Below are the bulk modulus, elastic constant C44 and longitudinal speed of sound for 9 crystals of space group P4/nmm, calculated with SevenNet-l3i5 as implemented in SevenNet.

| crystal | bulk modulus (GPa) | C44 (GPa) | longitudinal speed of sound (km/s) |
|---|---|---|---|
| MnAlPb | 37.7 | 23.01 | 3.03 |
| ZrNbC2 | 247.2 | 125.68 | 8.06 |
| LaZnSbO | 58.0 | 12.36 | 3.51 |
| Mg3SiO5 | 136.1 | 93.62 | 8.67 |
| ThBiSe | 73.2 | 11.63 | 3.10 |
| NaAlSi | 32.4 | 12.93 | 4.99 |
| ThNi2P2 | 172.2 | 66.89 | 5.26 |
| ZrTiC2 | 216.9 | 134.73 | 8.63 |
| MgCdO2 | 135.3 | 54.61 | 5.98 |

Of all the entries, Mg3SiO5 shows the highest longitudinal speed of sound (8.67 km/s) and MnAlPb the lowest (3.03 km/s). There is a general tendency for the elastic constant C44 to be higher where the longitudinal speed of sound is higher, with some exceptions. The trend breaks for LaZnSbO relative to MnAlPb, where a higher longitudinal speed of sound (3.51 km/s rather than 3.03 km/s) comes with an elastic constant C44 that is lower, namely 12.36 GPa rather than 23.01 GPa.